The distance to the site's neighbours and change in volume per atom shown below were not measured but calculated, with PBEsol in VASP, for 16 point defects in crystals that contain palladium.

| crystal | crystal structure | defect | mean distance to neighbours (Å) | change in volume (%) |
|---|---|---|---|---|
| PdIr2W | P-6m2 | 25% Au, +0.75% biaxial strain in the (0001) plane | 2.8055 | 0.8 |
| PdSb2 | Pa-3 | 6.25% Ge | 2.6226 | -1.2 |
| ZnPd6Pb | P4/mmm | Al-doped, cell of 32 atoms | 2.7261 | -1.8 |
| NiPd2PtSi4 | P4mm | 6.25% Sb, −2.4% biaxial strain in the (001) plane | 2.6764 | 1.9 |
| Pd2SiGe | Pmc2_1 | 25% Bi | 2.8024 | 5.3 |
| HfPdSi | Pnma | 12.5% Sc | 3.0248 | 0.2 |
| Al2Pd | antifluorite | 6.25% Pt | 2.5492 | 0.0 |
| TlPd3 | I4/mmm | 12.5% Pb | 2.8432 | 0.2 |
| AuPd | R-3m | 6.25% Pt, +1% biaxial strain in the (0001) plane | 2.8033 | -0.2 |
| BaPd2AsP | P4mm | 16.7% Sr | 3.4300 | -1.6 |
| PdPtSi2 | Pmc2_1 | 12.5% Zn | 2.6515 | 0.0 |
| Co2Pd | I4/mmm | 20% Cu | 2.5816 | -2.0 |
| InPd2Sb | P4/mmm | 12.5% Al | 2.6417 | -1.3 |
| PdPt3Si4 | Pmc2_1 | 16.7% Ga | 2.7077 | 1.4 |
| InPd5P | P4/mmm | 16.7% As | 2.4630 | 0.7 |
| Pd2Pt | P-3m1 | 11.1% Pb | 2.7982 | 1.8 |

If we sort the table by change in volume per atom, Pd2SiGe with 25% Bi comes out on top with 5.3 %, and Co2Pd with 20% Cu sits at the bottom with -2.0 %. Sorting the table by change in volume per atom leaves the values of distance to the site's neighbours in no recognisable order, so the two appear unrelated in this set. Among the crystals listed, 5 contain silicon. Their change in volume per atom averages 1.8 %, compared with -0.4 % for the others.